Calculated values of the basal-plane thermal expansion coefficient at 300 K, c-axis lattice thermal conductivity at 300 K, phonon-limited hole mobility at 300 K and Grüneisen parameter are presented for 7 crystals of space group P3m1. The calculations were carried out with Quantum ESPRESSO at the PBEsol level. The mobility also draws on other calculations: HSE06 bands from VASP, and GGA electron–phonon couplings from Quantum ESPRESSO.

| crystal | basal-plane thermal expansion coefficient at 300 K (×10⁻⁶/K) | c-axis lattice thermal conductivity at 300 K (W/(m K)) | hole mobility at 300 K (cm²/(V s)) | Grüneisen parameter at 300 K |
|---|---|---|---|---|
| AlInP2 | 3.39 | 24.91 | 147 | 0.48 |
| GaAlP2 | 3.68 | 39.32 | 165 | 0.53 |
| Al2InN3 | 3.84 | 39.70 | 26 | 0.76 |
| InAlN2 | 4.30 | 72.26 | 35 | 0.77 |
| Al2GaN3 | 3.20 | 78.84 | 32 | 0.78 |
| GaBPN | 4.10 | 98.85 | 207 | 0.80 |
| GaAlN2 | 3.44 | 118.72 | 40 | 0.78 |

On the whole, the data show a positive tendency, with a higher c-axis lattice thermal conductivity at 300 K mostly found alongside a larger Grüneisen parameter. One exception is GaBPN relative to GaAlN2. The Grüneisen parameter is 0.80 for GaBPN and 0.78 for GaAlN2, but the c-axis lattice thermal conductivity at 300 K of GaBPN, 98.85 W/(m K), is lower than the 118.72 W/(m K) of GaAlN2. A mean Grüneisen parameter of 0.60 is obtained for the 3 crystals that contain phosphorus, as opposed to 0.77 for the rest of the set.